Below, 11 crystals that contain gold are listed together with their bulk modulus and Young's modulus. All values were computed in MACE with MACE-MPA-0.

| crystal | bulk modulus (GPa) | Young's modulus (GPa) |
|---|---|---|
| LiAuTe (Fddd) | 26.3 | 20 |
| AgAuPb4 (I422) | 45.7 | 28 |
| Zr4CuAuSe8 (F-43m) | 68.6 | 38 |
| In2Ag8AuSb (Amm2) | 70.2 | 44 |
| SmYAu2Bi4 (P4mm) | 54.7 | 47 |
| GdAuSn (half-Heusler) | 86.8 | 96 |
| Ni3AuSn4 (C2/m) | 93.2 | 99 |
| Al3In3Co2Au2 (Pm) | 102.8 | 105 |
| Zr2InCoAu (Cmmm) | 104.4 | 109 |
| Au3Ir2 (Immm) | 184.8 | 125 |
| NiAu2Pd2Pt3 (Fmm2) | 174.0 | 127 |

- The Young's modulus ranges from 20 GPa for LiAuTe to 127 GPa for NiAu2Pd2Pt3.
- A higher Young's modulus is, for most entries, accompanied by a higher bulk modulus.
- One exception concerns SmYAu2Bi4 and Zr4CuAuSe8. The Young's modulus is higher for SmYAu2Bi4 (47 GPa) than for Zr4CuAuSe8 (38 GPa), whereas the bulk modulus is lower for SmYAu2Bi4 (54.7 GPa) than for Zr4CuAuSe8 (68.6 GPa).